**Computed gap between filled and empty levels and change in volume per atom, point defects in crystals that contain oxygen**

This table collects gap between filled and empty levels and change in volume per atom for 8 point defects in crystals that contain oxygen, all obtained from r2SCAN+D3(BJ) calculations in VASP 6.6.1.

| crystal | crystal structure | defect | gap between filled and empty levels (eV) | change in volume (%) |
|---|---|---|---|---|
| HgO | Pnma | 6.25% Bi | 0.000 | −0.512 |
| Mg2H2O3 | P-3m1 | F-doped, cell of 28 atoms | 0.000 | 24.342 |
| CaH2O2 | P-3m1 | N-doped, cell of 30 atoms | 0.000 | 1.205 |
| AlGaIn2O6 | R3 | Pb-doped, cell of 40 atoms | 0.000 | 6.013 |
| ScHO2 | Cmc2_1 | 25% N | 0.675 | 7.777 |
| Mg3H4O5 | P-3m1 | Sb-doped, cell of 48 atoms | 0.715 | 6.572 |
| NbI2O | C2 | 25% Ta | 1.014 | −0.469 |
| AgNO2 | Imm2 | Au-doped, cell of 32 atoms | 1.240 | 1.660 |

In this table, the gap between filled and empty levels and the change in volume per atom show no clear relation.